For 10 sheets that contain hafnium, the electron affinity, band gap and ionisation energy were calculated with HSE06@PBE, using GPAW, and are given below. The geometries used here came from an earlier relaxation with PBE+D3(BJ).

| crystal | form | electron affinity (eV) | band gap (eV) | ionisation energy (eV) |
|---|---|---|---|---|
| Zr3HfSe8 | 3 layers | 4.854 | 1.054 | 5.908 |
| HfSn2Se6 | 2 layers | 5.360 | 0.910 | 6.270 |
| ZrHf2SeS5 | 2 layers | 4.834 | 1.720 | 6.554 |
| Zr2HfSe6 | 2 layers | 4.785 | 1.104 | 5.889 |
| Hf2SnS6 | 2 layers | 5.176 | 1.926 | 7.102 |
| ZrHf2Se4S2 | 2 layers | 4.726 | 1.322 | 6.049 |
| HfS3 | single layer | 4.435 | 2.033 | 6.468 |
| HfS2 | 3 layers | 4.848 | 2.017 | 6.865 |
| HfBrN | 3 layers | 3.453 | 3.331 | 6.784 |
| ZrHf3Se4S4 | single layer | 4.658 | 1.539 | 6.197 |

In most cases, a higher ionisation energy went with a larger band gap. The tendency did not hold for HfSn2Se6 and Zr2HfSe6. HfSn2Se6 had an ionisation energy of 6.270 eV and a band gap of 0.910 eV, while Zr2HfSe6 had 5.889 eV and 1.104 eV, so the higher ionisation energy came with the smaller band gap. A further exception was found for Hf2SnS6 and HfS3: Hf2SnS6 had the higher ionisation energy (7.102 eV against 6.468 eV), yet its band gap was smaller than that of HfS3 (1.926 eV against 2.033 eV). Of the crystals in the table, 6 contain selenium. Their band gap averaged 1.275 eV, whereas the others averaged 2.327 eV. The band gap ranged from 0.910 eV for HfSn2Se6 to 3.331 eV for HfBrN.